Computed mean nearest-neighbour distance and lattice parameter c for crystals of space group P4/nmm that contain mercury

Using UPET at the PET-OMat-S level, I obtained the mean nearest-neighbour distance and lattice parameter c for 7 crystals of space group P4/nmm that contain mercury, as tabulated below. The mean atomic mass is taken from the formula of each crystal and does not come from the computations.

| crystal | mean nearest-neighbour distance (Å) | c (Å) | mean atomic mass (u) |
|---|---|---|---|
| TiHg | 2.87 | 6.39 | 124.23 |
| NaScInHg | 3.08 | 7.45 | 95.84 |
| NaHgSb | 3.09 | 7.34 | 115.11 |
| NaGdInHg | 3.22 | 7.67 | 123.91 |
| NaEuInHg | 3.31 | 7.94 | 122.59 |
| NaSrInHg | 3.38 | 8.18 | 106.50 |
| KNaInHg | 3.48 | 9.97 | 94.37 |

A larger mean nearest-neighbour distance mostly goes along with a larger lattice parameter c in this set. An exception is found for NaHgSb and NaScInHg: the mean nearest-neighbour distance of NaHgSb is larger (3.09 Å against 3.08 Å), yet its lattice parameter c is smaller (7.34 Å against 7.45 Å). I find the largest lattice parameter c for KNaInHg and the smallest for TiHg, at 9.97 Å and 6.39 Å respectively.